Using RPBE+D3 as implemented in GPAW 26.7.0, the band gaps were computed for 11 crystals that contain arsenic. The table summarizes these values. The atomic positions and cell shapes were optimized in advance with another method, PBE. The column for mean atomic mass comes from the chemical formula alone and not from the calculations. Band gaps calculated with RPBE+D3 are usually smaller than measured ones.

| crystal | structure | mean atomic mass (u) | band gap (eV) |
|---|---|---|---|
| Al2InAs2P | Imm2 | 58.27 | 1.42 |
| Ga2InAsN2 | I-4m2 | 59.53 | 0.00 |
| Al3Ga3Sb2As4 | Cm | 69.44 | 0.58 |
| Al3BAs2P2 | Pmm2 | 37.94 | 0.82 |
| CsKBa4As2Br4 | Imm2 | 99.23 | 1.33 |
| Ga5Sb2As2P | Imm2 | 77.30 | 0.00 |
| InAs | I-4m2 | 94.87 | 0.00 |
| CsBa2AsBr2 | P-6m2 | 107.05 | 1.27 |
| In3SbAsP | Imm2 | 95.35 | 0.00 |
| K4BeAsP | R3m | 38.76 | 1.18 |
| La12AlGaAs2 | I4/mmm | 119.59 | 0.00 |

Knowing the band gap of a crystal in this table does not allow a reliable guess at its mean atomic mass. Averaged over the 4 crystals that contain gallium, the band gap is 0.14 eV. For the remaining crystals the mean is 0.86 eV.